## Crystals of space group Cc: Young's modulus and formation energy

The table below lists the Young's modulus and formation energy of 9 crystals of space group Cc, all calculated with PET-OMAD-S in UPET 0.3.1.

```
crystal      Young's modulus (GPa)  formation energy (eV/atom)
Pd4Ge2SnPb                  101.45                       -0.47
PdPt3Si2Ge2                 158.54                       -0.62
ZnCd3HgSe5                   46.27                       -0.51
Zn4Te3S                      63.87                       -0.46
GaInS3                       41.80                       -0.61
GaIn2AsP2                    81.58                       -0.25
In2CdSnAs3P                  64.96                       -0.13
YScAlN3                     138.17                       -1.63
AlInS3                       42.01                       -0.79
```

Looking at the formation energy, the values span from -1.63 eV/atom for YScAlN3 to -0.13 eV/atom for In2CdSnAs3P. No clear trend links the Young's modulus to the formation energy in the data shown here.

It should be kept in mind that some of these crystals exist only on paper, and calculations like these cannot show whether they can be made.